Table of computed Fermi velocity and density of states near the Fermi level for crystals that contain copper

For 9 crystals that contain copper, the Fermi velocity and density of states near the Fermi level given here were obtained from calculations with WC, performed in GPAW. The calculations rest on crystal structures obtained beforehand by relaxation with PBE. Unlike the other quantities, the mean atomic mass is determined by the formula alone and was not calculated.

| crystal | structure | mean Fermi velocity (×10⁵ m/s) | DOS within 0.2 eV of the Fermi level (states/eV per atom) | mean atomic mass (u) |
|---|---|---|---|---|
| MgCuO2 | P-6m2 | 2.90 | 0.46 | 29.96 |
| Zr2CuOs | P4/mmm | 3.25 | 0.80 | 109.06 |
| CuSbTe2 | R3m | 3.69 | 0.38 | 110.13 |
| AlNiCuPt | F-43m | 6.39 | 0.50 | 86.08 |
| AlNiCuAg | F-43m | 7.87 | 0.44 | 64.27 |
| AlNiCuAu | F-43m | 7.87 | 0.44 | 86.55 |
| AlCu | CsCl type | 9.54 | 0.34 | 45.26 |
| CuAuGe2 | P-3m1 | 10.07 | 0.35 | 101.44 |
| AlCu3 | Fm-3m | 11.75 | 0.27 | 54.41 |

The density of states near the Fermi level and the Fermi velocity vary largely in opposite directions: a higher density of states near the Fermi level usually coincides with a lower Fermi velocity. One deviation concerns AlNiCuAg and CuSbTe2. The density of states near the Fermi level is higher for AlNiCuAg, at 0.44 states/eV per atom against 0.38 states/eV per atom, but the Fermi velocity of AlNiCuAg, 7.87 ×10⁵ m/s, is higher than that of CuSbTe2, 3.69 ×10⁵ m/s. Among the crystals in the table, Zr2CuOs has the highest density of states near the Fermi level, at 0.80 states/eV per atom, and AlCu3 has the lowest density of states near the Fermi level, at 0.27 states/eV per atom.